### Crystals of two elements: density of states near the Fermi level and net spin moment per atom

The table lists the density of states near the Fermi level and net spin moment per atom of 9 crystals of two elements. All values were calculated with PW91 in SIESTA. All structures were first relaxed with PBE.

<table>
<tr><th>crystal</th><th>DOS within 0.2 eV of the Fermi level (states/eV per atom)</th><th>net moment per atom (μB)</th></tr>
<tr><td>CoRu (P2/m)</td><td>1.466</td><td>0.50</td></tr>
<tr><td>Co3Ag (I4/mmm)</td><td>1.326</td><td>1.31</td></tr>
<tr><td>Co4Pd (Immm)</td><td>1.091</td><td>1.45</td></tr>
<tr><td>Fe4Co3 (R-3m)</td><td>1.066</td><td>2.20</td></tr>
<tr><td>TaMn (Cmmm)</td><td>0.990</td><td>0.35</td></tr>
<tr><td>FeMo2 (Fmmm)</td><td>0.688</td><td>0.72</td></tr>
<tr><td>CoAs (Pnma)</td><td>0.597</td><td>0.12</td></tr>
<tr><td>Al4Co (R-3m)</td><td>0.512</td><td>0.11</td></tr>
<tr><td>VO2 (rutile)</td><td>0.507</td><td>0.33</td></tr>
</table>

Where the density of states near the Fermi level is higher, the net spin moment per atom is usually larger too. The tendency does not hold for CoRu and Fe4Co3. Although the density of states near the Fermi level of CoRu is higher (1.466 states/eV per atom against 1.066 states/eV per atom), its net spin moment per atom is smaller (0.50 μB against 2.20 μB). Fe4Co3 has the largest net spin moment per atom, at 2.20 μB, and Al4Co the smallest, at 0.11 μB.